**Table of minimum direct gaps for crystals that contain tin**

I ran LDA calculations in Quantum ESPRESSO 7.5 for 9 crystals that contain tin, and the table gives the minimum direct gaps that came out of them. The crystal structures used here had already been relaxed with rev-vdW-DF2. The mean atomic mass is not a result of the calculations. It follows from the formula.

| crystal | minimum direct gap (eV) | mean atomic mass (u) |
|---|---|---|
| CdSn3O4 (Cm) | 0.938 | 66.6 |
| GeSnO2 (P4mm) | 1.946 | 55.8 |
| SnSe2 (CdI2 type) | 0.580 | 92.2 |
| Ge3SnSe4 (Pm) | 0.760 | 81.6 |
| ZnSnO2 (P4/nmm) | 1.505 | 54.0 |
| SrSn3O4 (Cm) | 0.905 | 63.5 |
| BaSn3O4 (Cm) | 0.880 | 69.7 |
| PbSnS2 (P4mm) | 0.661 | 97.5 |
| Ge3Sn5O8 (Cm) | 1.571 | 58.7 |

Of all the crystals here, GeSnO2 has the largest minimum direct gap (1.946 eV), while SnSe2 has the smallest (0.580 eV). A larger minimum direct gap usually goes with a lower mean atomic mass here.

Compare CdSn3O4 with SrSn3O4. Although CdSn3O4 has the larger minimum direct gap, 0.938 eV against 0.905 eV, its mean atomic mass of 66.6 u is higher than that of SrSn3O4, 63.5 u. If I take the 6 crystals that contain oxygen, their minimum direct gaps average 1.291 eV. For the rest of the table the average is 0.667 eV.